### Mean nearest-neighbour distance and density of crystals that contain nickel: calculated values

The table lists the mean nearest-neighbour distance and density of 10 crystals that contain nickel, calculated with PET-OMAD-S in UPET. Mean atomic mass is derived from the formula, not from the calculations.

\begin{tabular}{lrrr}
\hline
crystal & mean nearest-neighbour distance (Å) & density (g/cm³) & mean atomic mass (u) \\
\hline
NiIrSiGe (Pmc2\_1) & 2.3565 & 10.7 & 88 \\
NiRuSi4 (P4/mmm) & 2.3543 & 5.4 & 45 \\
MgAlNi6C2 (P4/mmm) & 2.0194 & 6.7 & 43 \\
Ti2Ni (antifluorite) & 2.4986 & 5.3 & 51 \\
NiCu5 (C2/m) & 2.4976 & 9.4 & 63 \\
Ni6SbTe2 (I4mm) & 2.5398 & 9.0 & 81 \\
CoNi3Si8 (P4/mmm) & 2.3066 & 5.0 & 38 \\
NiRu2SiGe2 (P3m1) & 2.4957 & 9.4 & 72 \\
Ni3Sn (P6\_3/mmc) & 2.5303 & 9.9 & 74 \\
In4Ni3Ag (Im-3m) & 2.7501 & 9.6 & 93 \\
\hline
\end{tabular}

- Most crystals with a larger mean nearest-neighbour distance also show a higher mean atomic mass.
- Ti2Ni departs from the tendency relative to NiIrSiGe: a larger mean nearest-neighbour distance (2.4986 Å against 2.3565 Å) with a lower mean atomic mass (51 u against 88 u).
- The mean nearest-neighbour distance of NiIrSiGe, 2.3565 Å, is close to that of NiRuSi4, 2.3543 Å. Their mean atomic masses differ clearly: 88 u against 45 u.
- The mean nearest-neighbour distance is largest for In4Ni3Ag, at 2.7501 Å, and smallest for MgAlNi6C2, at 2.0194 Å.

Whether all listed crystals can be made is not established by these calculations. Some are known only on paper.